## Calculated bulk modulus and mean nearest-neighbour distance of crystals that contain bismuth

We list below the bulk modulus and mean nearest-neighbour distance of 18 crystals that contain bismuth. None of these numbers is measured: all come from MACE-MPA-0 calculations run in MACE 0.3.16.

\begin{tabular}{lrrr}
\hline
crystal & structure & bulk modulus (GPa) & mean nearest-neighbour distance (Å) \\
\hline
Ba4BiSb & Cmmm & 22 & 3.61 \\
Ca3BiAs2P & P-6m2 & 36 & 2.80 \\
Na2Sn5Bi & I4/mmm & 39 & 3.36 \\
Cu6BiSbTe8 & Amm2 & 42 & 2.63 \\
AlGa2Bi3 & I-4m2 & 45 & 2.77 \\
Y2BiSb & P4/mmm & 55 & 3.14 \\
CsBiO2 & R-3m & 60 & 2.63 \\
BaFe2BiP & I4mm & 63 & 2.51 \\
Bi4SbBrO4 & C2/m & 67 & 2.51 \\
La4BiSbO4 & P4/mmm & 70 & 2.63 \\
ZnBi2O6 & Pmn2\_1 & 79 & 2.12 \\
MgBi2O6 & Pmn2\_1 & 83 & 2.12 \\
AlRuBi2O6 & R3 & 107 & 2.04 \\
NaSn2BiO6 & R3 & 109 & 2.13 \\
Na2NbBiO6 & R-3 & 118 & 2.09 \\
NaLiHf4Bi2O12 & Pm & 138 & 2.13 \\
ScIn2BiO6 & P-3m1 & 139 & 2.17 \\
LiTi2BiO6 & P4/mmm & 169 & 2.09 \\
\hline
\end{tabular}

The bulk modulus is highest for LiTi2BiO6, at 169 GPa, and lowest for Ba4BiSb, at 22 GPa. In most of the table, the mean nearest-neighbour distance falls as the bulk modulus rises, so that a higher bulk modulus tends to come with a smaller mean nearest-neighbour distance. ScIn2BiO6 and AlRuBi2O6 go against the tendency. Although the bulk modulus of ScIn2BiO6 is higher (139 GPa versus 107 GPa), its mean nearest-neighbour distance is larger than that of AlRuBi2O6 (2.17 Å versus 2.04 Å).